Lattice parameter a, bulk modulus and heat capacity at 300 K in crystals with the Heusler structure

I calculated the lattice parameter a, bulk modulus and heat capacity at 300 K of 7 crystals with the Heusler structure with LDA in VASP, and the table below lists the results.

| crystal | a (Å) | bulk modulus (GPa) | isobaric heat capacity at 300 K (J/(K·mol of atoms)) |
|---|---|---|---|
| Li2MgIn | 6.53 | 37 | 23.2 |
| TiNbRu2 | 6.15 | 259 | 24.4 |
| LiGa2Rh | 5.93 | 134 | 23.4 |
| TiNbMo2 | 6.28 | 219 | 24.2 |
| LiPd2Ge | 5.95 | 156 | 23.6 |
| LiPd2Sn | 6.20 | 139 | 23.8 |
| Li2MgTl | 6.56 | 35 | 23.7 |

Crystals with a higher heat capacity at 300 K mostly have a higher bulk modulus as well, though not without exceptions. Compare Li2MgTl with LiGa2Rh: the first has the higher heat capacity at 300 K (23.7 J/(K·mol of atoms) against 23.4 J/(K·mol of atoms)) and still the lower bulk modulus (35 GPa against 134 GPa). In this set the heat capacity at 300 K is lowest for Li2MgIn (23.2 J/(K·mol of atoms)) and highest for TiNbRu2 (24.4 J/(K·mol of atoms)).